Calculated density, density of states at the Fermi level and volume per atom for crystals that contain nitrogen

Below you'll find the density, density of states at the Fermi level and volume per atom of 8 crystals that contain nitrogen. Everything was calculated in VASP at the r2SCAN+rVV10 level.

```
crystal  structure  density (g/cm³)  DOS at the Fermi level (states/eV per atom)  volume per atom (Å³)
TaN      NiAs type             15.1                                        0.262                 10.75
ZrN      rock salt              7.3                                        0.323                 12.01
HfN      rock salt             14.0                                        0.295                 11.43
TaN        WC type             15.0                                        0.027                 10.77
TaN       wurtzite             12.5                                        0.188                 12.94
MoN        WC type              9.1                                        0.520                 10.07
CrN      rock salt              6.0                                        0.358                  9.15
TiN      rock salt              5.4                                        0.405                  9.47
```

Density of states at the Fermi level and density mostly pull in opposite directions in this table. One exception is MoN against CrN: MoN has the higher density of states at the Fermi level (0.520 states/eV per atom versus 0.358 states/eV per atom), but its density is higher, 9.1 g/cm³ versus 6.0 g/cm³. Density of states at the Fermi level decreases step by step as one element moves down its group: TiN 0.405 states/eV per atom, ZrN 0.323 states/eV per atom, HfN 0.295 states/eV per atom. Of all the crystals listed, MoN comes out with the highest density of states at the Fermi level, 0.520 states/eV per atom, while TaN (WC type) has the lowest, 0.027 states/eV per atom.